For 16 crystals of two elements, we calculated the Young's modulus, volume per atom and elastic constant C12 with rVV10, running the unnamed code. Here is what came out.

| crystal | structure | Young's modulus (GPa) | volume per atom (Å³) | C12 (GPa) |
|---|---|---|---|---|
| CdI2 | P4_2/nmc | 16 | 40.96 | 6.74 |
| MgI2 | P4_2/nmc | 17 | 39.79 | 4.59 |
| YI | P-3m1 | 28 | 35.63 | 26.88 |
| PbBr2 | P3m1 | 20 | 35.47 | 15.18 |
| Se2C | rutile | 6 | 29.77 | 7.15 |
| SnS2 | P4_2/nmc | 37 | 26.30 | 8.06 |
| GeCl2 | CdI2 type | 27 | 25.89 | 16.14 |
| CS2 | Pa-3 | 9 | 25.58 | 7.34 |
| ThS | rock salt | 91 | 24.04 | 31.26 |
| VCl2 | CdI2 type | 40 | 21.66 | 23.76 |
| YCu | CsCl type | 89 | 21.16 | 51.26 |
| NiCl2 | R-3m | 42 | 20.09 | 29.30 |
| NiSe2 | P6_3mc | 45 | 19.53 | 53.91 |
| NiS2 | P6_3mc | 61 | 16.79 | 63.67 |
| ZrN | rock salt | 361 | 12.39 | 193.63 |
| NiO2 | P6_3mc | 114 | 10.04 | 87.59 |

The volume per atom is largest for CdI2 and smallest for NiO2, with values of 40.96 Å³ and 10.04 Å³. Where the elastic constant C12 is higher, the volume per atom is usually smaller.

YI and CS2 go against this. The elastic constant C12 of YI is higher (26.88 GPa versus 7.34 GPa), but its volume per atom, 35.63 Å³, is larger than the 25.58 Å³ of CS2. The series NiO2 10.04 Å³, NiS2 16.79 Å³, NiSe2 19.53 Å³ changes one element down a group, and the volume per atom goes up every time. If we take only the 3 crystals that contain iodine, their mean volume per atom is 38.79 Å³, while the rest of the table averages 22.21 Å³.